# Table of elastic constant C11, Debye temperature and bulk modulus for crystals that contain lithium

We calculated the elastic constant C11, Debye temperature and bulk modulus of 15 crystals that contain lithium with PBE. The runs were done in VASP. The table shows the results.

| crystal | structure | C11 (GPa) | elastic Debye temperature (K) | bulk modulus (GPa) |
|---|---|---|---|---|
| SrLi3GaTe4 | P-43m | 44.05 | 161 | 28.4 |
| LiBeAs | P4/nmm | 152.07 | 425 | 54.5 |
| LiCrRu2 | Heusler | 301.28 | 422 | 210.6 |
| Li2ClF | P4/mmm | 82.75 | 490 | 41.3 |
| Li3SbTe4 | P-43m | 12.59 | 96 | 5.8 |
| NaLiSiH6 | F-43m | 55.76 | 637 | 30.0 |
| Li2HfN2 | P-3m1 | 370.46 | 616 | 136.6 |
| Li2NbBiO6 | R3 | 151.93 | 274 | 63.1 |
| LiMg2Hg | Heusler | 59.03 | 275 | 43.2 |
| LiI | rock salt | 33.27 | 191 | 19.9 |
| Li3P | Fm-3m | 67.33 | 666 | 44.9 |
| LiIn2Pt | Heusler | 100.28 | 221 | 82.9 |
| LiIn2Rh | Heusler | 112.16 | 276 | 89.8 |
| LiRu2W | Heusler | 342.32 | 380 | 225.2 |
| Li3Bi | P6_3/mmc | 64.73 | 255 | 25.5 |

- The elastic constant C11 is highest for Li2HfN2 (370.46 GPa) and lowest for Li3SbTe4 (12.59 GPa).
- Crystals with a higher elastic constant C11 mostly have a higher bulk modulus.
- LiBeAs is an exception. Its elastic constant C11 is higher than that of LiIn2Pt (152.07 GPa against 100.28 GPa). But its bulk modulus is lower: 54.5 GPa against 82.9 GPa.